**Calculated values of elastic constant C44, longitudinal speed of sound and elastic constant C12 for crystals that contain actinium**

I ran r2SCAN calculations in the unnamed plane-wave code for 6 crystals that contain actinium, and the table gives the elastic constant C44, longitudinal speed of sound and elastic constant C12 that came out of them.

| crystal | C44 (GPa) | longitudinal speed of sound (km/s) | C12 (GPa) |
|---|---|---|---|
| AcN (wurtzite) | 30.17 | 3.602 | 84.34 |
| Ac2ZnHg (Heusler) | 26.46 | 2.848 | 34.78 |
| Ac2ZnGe (Heusler) | 26.17 | 3.093 | 37.81 |
| Ac2ZnSn (Heusler) | 25.61 | 2.949 | 39.57 |
| Ac2ZnPb (Heusler) | 23.64 | 2.725 | 37.59 |
| AcLa7 (Fm-3m) | 17.00 | 2.421 | 18.61 |

A higher elastic constant C12 usually goes with a higher longitudinal speed of sound here. The tendency does not hold for Ac2ZnSn and Ac2ZnGe. The elastic constant C12 of Ac2ZnSn is 39.57 GPa and that of Ac2ZnGe is 37.81 GPa, but the longitudinal speed of sound of Ac2ZnSn, 2.949 km/s, is lower than the 3.093 km/s of Ac2ZnGe. The series Ac2ZnGe 37.81 GPa, Ac2ZnSn 39.57 GPa, Ac2ZnPb 37.59 GPa differs in a single element, taken from successive rows of one group, yet the elastic constant C12 does not move steadily one way.